Formation energy and effective hole mass of crystals that contain cadmium

We used GPAW with r2SCAN to calculate the formation energy and effective hole mass of 11 crystals that contain cadmium. The table shows the values.

| crystal | structure | formation energy (eV/atom) | hole mass (mₑ) |
|---|---|---|---|
| AlTlCdTe4 | I-4 | -0.4325 | 0.25 |
| ZnCd2HgTe4 | P3m1 | -0.4590 | 0.17 |
| ZnCd3Te4 | Pm | -0.5525 | 0.27 |
| Zn4Cd4Te5Se3 | Pm | -0.6327 | 0.25 |
| Cd2TeSe | Cm | -0.6437 | 0.25 |
| CdPb3Se4 | C2/m | -0.6568 | 0.25 |
| BeCd5Se3S3 | P3m1 | -0.7359 | 0.41 |
| Ga2CdS4 | Ama2 | -0.8069 | 0.61 |
| ZnCdSn2O6 | R3 | -1.6738 | 2.65 |
| Mg2Zn3Cd3O8 | Pm | -1.7205 | 0.60 |
| CaY4CdSe8 | F-43m | -1.9936 | 0.57 |

The formation energy ranges from -1.9936 eV/atom for CaY4CdSe8 to -0.4325 eV/atom for AlTlCdTe4. In general, a larger effective hole mass goes with a lower formation energy, with some exceptions. Compare ZnCd3Te4 and CdPb3Se4. The effective hole mass is 0.27 mₑ for ZnCd3Te4 and 0.25 mₑ for CdPb3Se4. The formation energy of ZnCd3Te4, -0.5525 eV/atom, is nevertheless higher than that of CdPb3Se4, -0.6568 eV/atom. A second deviation occurs for Ga2CdS4 and CaY4CdSe8. Although the effective hole mass of Ga2CdS4 is larger (0.61 mₑ against 0.57 mₑ), its formation energy is higher (-0.8069 eV/atom against -1.9936 eV/atom). The effective hole mass of Ga2CdS4 (0.61 mₑ) is close to that of Mg2Zn3Cd3O8 (0.60 mₑ). The formation energy, however, is -0.8069 eV/atom for Ga2CdS4 and -1.7205 eV/atom for Mg2Zn3Cd3O8. Calculations of this kind do not establish that all these crystals can be made. Some of them exist only on paper.